## Table of mean nearest-neighbour distance and density for crystals that contain platinum

Calculated values only: mean nearest-neighbour distance and density of 14 crystals that contain platinum, obtained with tblite at the GFN1-xTB level. The mean atomic mass is not a calculated result. It follows directly from the formula.

```
crystal           mean nearest-neighbour distance (Å)  mean atomic mass (u)  density (g/cm³)
LiPt8 (I4/mmm)                                  2.709                 174.2            18.54
Pt7Sn (Fm-3m)                                   2.866                 185.5            18.51
LiPt7 (Fm-3m)                                   2.807                 171.6            18.21
PtRu9 (P-6m2)                                   2.657                 110.5            12.60
PtRu11 (Pmm2)                                   2.660                 108.9            12.55
PtSe (rock salt)                                2.655                 137.0            12.16
Pt5Se4 (P2_1/c)                                 2.535                 143.5            12.16
PtSe (P4_2/m)                                   2.453                 137.0            11.48
Pt2SeS (P4_2)                                   2.402                 125.3            11.09
Pt3TeSe4S (Cm)                                  2.399                 117.9             9.98
PtSe2 (Pa-3)                                    2.411                 117.7             9.71
PtW3S8 (P-6m2)                                  2.448                  83.6             8.22
Co3PtSi4 (R3)                                   2.403                  60.5             8.00
Co6NiPtSi8 (R3)                                 2.371                  52.0             7.13
```

Broadly, where the density is higher, the mean nearest-neighbour distance is larger too. Pt2SeS and PtW3S8 go against this: Pt2SeS has the higher density (11.09 g/cm³ against 8.22 g/cm³), yet its mean nearest-neighbour distance is smaller, 2.402 Å against 2.448 Å. The mean nearest-neighbour distance ranges from 2.371 Å for Co6NiPtSi8 to 2.866 Å for Pt7Sn.